## Crystals of space group Fm-3m and their calculated band gap on the k-point mesh and volume per atom

Calculations with VASP 6.6.1 at the PBE+U level supply the band gap on the k-point mesh and volume per atom of the 12 crystals of space group Fm-3m assembled in the table. Zero stands for any gap under 0.1 eV.

```
crystal    gap on the k-point mesh (eV)  volume per atom (Å³)
Ba2CrSeO6                           0.0                  13.2
SmEuB12                             0.0                  10.2
Sr2TaNiO6                           0.0                  12.7
Ba2NiSbO6                           0.0                  14.1
Sr2TiMnO6                           1.5                  11.8
LiTl2FeF6                           2.8                  14.8
K2TlFeF6                            2.8                  19.2
Rb2TlFeF6                           3.0                  19.7
Cs2TlFeF6                           3.2                  20.6
NaCrTl2F6                           3.6                  16.0
KCrTl2F6                            3.8                  18.2
Cs2RbFeF6                           4.1                  20.7
```

Descending a group in the series K2TlFeF6 2.8 eV, Rb2TlFeF6 3.0 eV, Cs2TlFeF6 3.2 eV, with all other elements fixed, one finds the band gap on the k-point mesh increasing steadily. Taken together, the entries show the volume per atom growing with the band gap on the k-point mesh in most cases, so that a larger band gap on the k-point mesh mostly goes with a larger volume per atom. One pair that goes against it is Sr2TiMnO6 and Ba2NiSbO6. Although Sr2TiMnO6 has the larger band gap on the k-point mesh, 1.5 eV compared with 0.0 eV, its volume per atom of 11.8 Å³ is smaller than the 14.1 Å³ of Ba2NiSbO6. A further exception is found in NaCrTl2F6 and K2TlFeF6: NaCrTl2F6 has the larger band gap on the k-point mesh (3.6 eV against 2.8 eV), yet its volume per atom of 16.0 Å³ is smaller than the 19.2 Å³ of K2TlFeF6.